For this exercise, the band gaps of 6 crystals that contain tellurium were calculated with revPBE, using SIESTA, and collected in the table below. The calculations started from structures that had been relaxed with PBE+D3(BJ). The column for mean atomic mass did not come from the calculations. It was worked out from the formula.

| crystal | structure | band gap (eV) | mean atomic mass (u) |
|---|---|---|---|
| MoTeS | R3m | 0.349 | 85 |
| WTeS | R3m | 0.530 | 114 |
| TaTeS | R3m | 0.000 | 114 |
| Fe2TeSe | P4/nmm | 0.000 | 80 |
| TaSnTe4 | P2/m | 0.000 | 135 |
| W3TeS5 | Cm | 0.889 | 93 |

Sorting the crystals by mean atomic mass left their band gap values in no recognisable order.